Comparison of crystals of space group C2/m that contain oxygen by band gap, density, mean nearest-neighbour distance and formation energy

The table lists the band gap, density, mean nearest-neighbour distance and formation energy of 9 crystals of space group C2/m that contain oxygen, calculated with PBEsol in VASP 6.6.1. Band gaps calculated with PBEsol are usually smaller than measured ones.

| crystal | band gap (eV) | density (g/cm³) | mean nearest-neighbour distance (Å) | formation energy (eV/atom) |
|---|---|---|---|---|
| Cr2CoNiO8 | 0.000 | 4.52 | 1.71 | -1.51 |
| NbAlO4 | 3.553 | 4.33 | 1.86 | -2.95 |
| Y2O3 | 3.992 | 5.56 | 2.22 | -3.67 |
| AlGa2Au3O6 | 0.167 | 10.12 | 1.98 | -1.49 |
| ScTaO4 | 3.545 | 5.89 | 1.94 | -3.27 |
| Y4BiAsO4 | 0.000 | 6.26 | 2.43 | -2.79 |
| NbO2 | 0.000 | 5.20 | 1.93 | -2.64 |
| Sr3Ir2O7 | 0.000 | 7.98 | 2.11 | -1.86 |
| YNbO4 | 3.351 | 4.51 | 1.97 | -3.20 |

The formation energy broadly decreases as the band gap increases across the table. Compared with Y4BiAsO4, AlGa2Au3O6 has a larger band gap (0.167 eV against 0.000 eV) but a higher formation energy (-1.49 eV/atom against -2.79 eV/atom), contrary to the trend.